**Screening of crystals of space group P1 that contain oxygen: lattice parameter a and lattice parameter b**

The 10 crystals of space group P1 that contain oxygen considered here were each calculated with PBE, using SIESTA 5.4.2, and their lattice parameter a and lattice parameter b are collected in the table.

| crystal | a (Å) | b (Å) |
|---|---|---|
| Ba3SrIn4O10 | 6.03 | 6.241 |
| HfTiW2O8 | 5.00 | 5.027 |
| Zn4AsPH2O10 | 5.59 | 5.796 |
| CaMgGe4O10 | 5.38 | 5.629 |
| YInSiGeO7 | 4.86 | 5.629 |
| BaSr3In4O10 | 5.97 | 6.199 |
| SiGeSnO6 | 4.92 | 5.193 |
| SiGeC2O8 | 4.26 | 6.256 |
| NaCa2LiSi2H2O8 | 5.41 | 5.407 |
| Na4MgZnSi2O8 | 5.32 | 5.547 |

Within this set, the lattice parameter a offers no reliable guide to the lattice parameter b. Of the crystals in the table, 3 contain indium. Their lattice parameter b averages 6.023 Å, against 5.551 Å for the others. Among the crystals in the table, SiGeC2O8 has the largest lattice parameter b, at 6.256 Å, and HfTiW2O8 has the smallest lattice parameter b, at 5.027 Å.